### Basal-plane thermal expansion coefficient at 300 K and elastic constant C44 of crystals that contain caesium

For 8 crystals that contain caesium, basal-plane thermal expansion coefficient at 300 K and elastic constant C44 were computed at the PET-OMAD-S level with UPET 0.3.1, as listed below.

```
crystal	basal-plane thermal expansion coefficient at 300 K (×10⁻⁶/K)	C44 (GPa)
Cs2PdC2 (P-3m1)	41.1	3.03
Cs2PtC2 (P-3m1)	42.4	3.27
Cs2HgSnTe4 (I-42m)	48.0	6.55
Cs2HgO2 (I4/mmm)	38.9	8.48
CsInSe2 (I4/mcm)	33.5	8.76
CsYTe2 (R-3m)	15.6	20.34
CsBiSe2 (R-3m)	-13.3	20.86
CsYS2 (R-3m)	10.3	25.52
```

The elastic constant C44 is highest for CsYS2 at 25.52 GPa and lowest for Cs2PdC2 at 3.03 GPa. Where the elastic constant C44 is higher, the basal-plane thermal expansion coefficient at 300 K is usually smaller. The trend breaks for Cs2HgSnTe4 and Cs2PdC2. Although the elastic constant C44 of Cs2HgSnTe4 is higher, at 6.55 GPa against 3.03 GPa, its basal-plane thermal expansion coefficient at 300 K of 48.0 ×10⁻⁶/K is larger than the 41.1 ×10⁻⁶/K of Cs2PdC2.